## Band gaps of crystals that contain oxygen

The table lists the band gaps of 9 crystals that contain oxygen, calculated with PBEsol in FLEUR. Structures had been relaxed with PBE before these calculations. The mean atomic mass is not a calculated result. It follows from the formula.

```
crystal	structure	band gap (eV)	mean atomic mass (u)
LuTaPb2O6	R3	1.738	86.6
ScTaPb2O6	Fm-3m	2.504	73.6
TaWO4	Cmmm	0.000	71.5
Sn3PbO8	Cmmm	0.000	57.6
ZrHfO4	Cmmm	3.595	55.6
Ba2TiSnO6	Fm-3m	2.659	53.7
Na2LaLuO4	I-4m2	3.229	53.0
IrRu2MoO8	Pmmm	0.000	51.5
Ca3ZnO4	Pm-3m	0.979	31.2
```

Sorting by mean atomic mass gives no recognisable order in band gap.